## Crystals of four elements: formation energy, longitudinal speed of sound and transverse speed of sound

This table holds calculated formation energy, longitudinal speed of sound and transverse speed of sound for 7 crystals of four elements. The method is PET-MAD-S 1.6, and the program is UPET.

| crystal | structure | formation energy (eV/atom) | longitudinal speed of sound (km/s) | transverse speed of sound (km/s) |
|---|---|---|---|---|
| In2AuSn2Sb | R3m | -0.024 | 3.0 | 1.3 |
| Al2CuAgTe4 | P1 | -0.387 | 3.7 | 1.8 |
| Li2In2SeS3 | C2 | -1.135 | 4.1 | 2.2 |
| Al4Cu4Se7S | Imm2 | -0.772 | 4.8 | 2.5 |
| HfTi3Si2Ge2 | Pm | -0.704 | 5.9 | 3.5 |
| Ti6AlInC2 | Fm-3m | -0.697 | 7.0 | 3.8 |
| Ti3VAl2N2 | P3m1 | -1.196 | 8.1 | 5.1 |

Longitudinal speed of sound ranges from 3.0 km/s for In2AuSn2Sb to 8.1 km/s for Ti3VAl2N2. There is no exception: the order in transverse speed of sound is the order in longitudinal speed of sound. Mean longitudinal speed of sound: 7.0 km/s for the 3 crystals that contain titanium, 3.9 km/s for the rest.